Using MACE with MACE-MPA-0, the shear modulus and maximum zone-centre phonon frequency without LO shift were calculated for 9 crystals of three elements. The table below shows what came out.

| crystal | shear modulus (GPa) | max. phonon at Γ, no LO shift (cm⁻¹) |
|---|---|---|
| VAlB4 (Pmmm) | 150.95 | 862.5 |
| FeCoPd2 (Cm) | 56.83 | 218.8 |
| CsLaBi (I4/mmm) | 9.92 | 101.6 |
| BaSrAs (Imm2) | 11.41 | 127.9 |
| Cu6AgPt (P-6m2) | 41.88 | 215.7 |
| SrAlSn (P6_3/mmc) | 28.35 | 271.0 |
| HfVC (P3m1) | 63.49 | 471.8 |
| Sc3AuRu2 (P4/mmm) | 54.90 | 289.4 |
| NbCrN2 (P4/mmm) | 56.04 | 444.9 |

Comparing any two crystals in the table, the one with the higher maximum zone-centre phonon frequency without LO shift will usually have the higher shear modulus too. This is a general pattern rather than a rule without exceptions. We can see an exception when we compare Sc3AuRu2 with FeCoPd2. Sc3AuRu2 has the higher maximum zone-centre phonon frequency without LO shift (289.4 cm⁻¹ against 218.8 cm⁻¹), and yet its shear modulus of 54.90 GPa is lower than the 56.83 GPa of FeCoPd2. The shear modulus spans a range from 9.92 GPa for CsLaBi up to 150.95 GPa for VAlB4. These are the lowest and highest values in the table.